### Crystals that contain nitrogen compared by elastic constant C12 and maximum zone-centre phonon frequency without LO shift

The table lists elastic constant C12 and maximum zone-centre phonon frequency without LO shift for 10 crystals that contain nitrogen, all computed with PET-OMAD-S in UPET.

```
crystal      structure  C12 (GPa)  max. phonon at Γ, no LO shift (cm⁻¹)
ZrTi4Nb3N8         R3m      148.1                                 613.4
ScInAsN           P3m1       68.6                                 460.4
AlN           wurtzite      130.8                                 711.6
LuInN2          P4/mmm       16.9                                 493.1
LuInN2            P3m1       74.3                                 529.3
ZrHf2MoN4         P3m1      131.4                                 512.5
Hf2TiC2N          P3m1      121.1                                 663.4
ScAl2InN4          R3m      151.3                                 711.2
Hf5SiN8           R-3m     1729.1                                 836.7
Ga3In3As2N4       P3m1       82.8                                 583.9
```

Hf5SiN8 has the highest maximum zone-centre phonon frequency without LO shift (836.7 cm⁻¹), ScInAsN the lowest (460.4 cm⁻¹). Crystals with a higher elastic constant C12 mostly have a higher maximum zone-centre phonon frequency without LO shift too. Compare ZrTi4Nb3N8 and AlN: the elastic constant C12 of ZrTi4Nb3N8 is higher (148.1 GPa against 130.8 GPa), while its maximum zone-centre phonon frequency without LO shift is lower (613.4 cm⁻¹ against 711.6 cm⁻¹). Similar elastic constant C12 does not mean similar maximum zone-centre phonon frequency without LO shift: AlN and ZrHf2MoN4 have 130.8 GPa and 131.4 GPa, but 711.6 cm⁻¹ and 512.5 cm⁻¹. Averaged over the 5 crystals that contain indium, the maximum zone-centre phonon frequency without LO shift is 555.6 cm⁻¹, against 667.5 cm⁻¹ for the rest.